We report the net spin moments per atom of 12 crystals of two elements, calculated at the WC level with GPAW 26.7.0. Before the present calculations, each structure was relaxed with r2SCAN. Mean atomic mass is derived from composition, not from the calculations.

| crystal | structure | mean atomic mass (u) | net moment per atom (μB) |
|---|---|---|---|
| Ag2Mo | Immm | 103.9 | 0.22 |
| VAg8 | I4/mmm | 101.5 | 0.38 |
| CrRh3 | Cu3Au type | 90.2 | 0.30 |
| LuCo5 | P6/mmm | 78.3 | 1.18 |
| LuNi5 | P6/mmm | 78.1 | 0.18 |
| YCo3 | R-3m | 66.4 | 0.87 |
| YNi3 | R-3m | 66.2 | 0.06 |
| VSe | Cmcm | 65.0 | 0.00 |
| ScNi5 | P6/mmm | 56.4 | 0.21 |
| Fe2O3 | R-3c | 31.9 | 1.43 |
| CrO2 | P4_2/mnm | 28.0 | 0.67 |
| VO2 | P4_2/mnm | 27.6 | 0.33 |

Net spin moments per atom range from 0.00 μB for VSe to 1.43 μB for Fe2O3. No clear relation between mean atomic mass and net spin moment per atom is apparent in this table.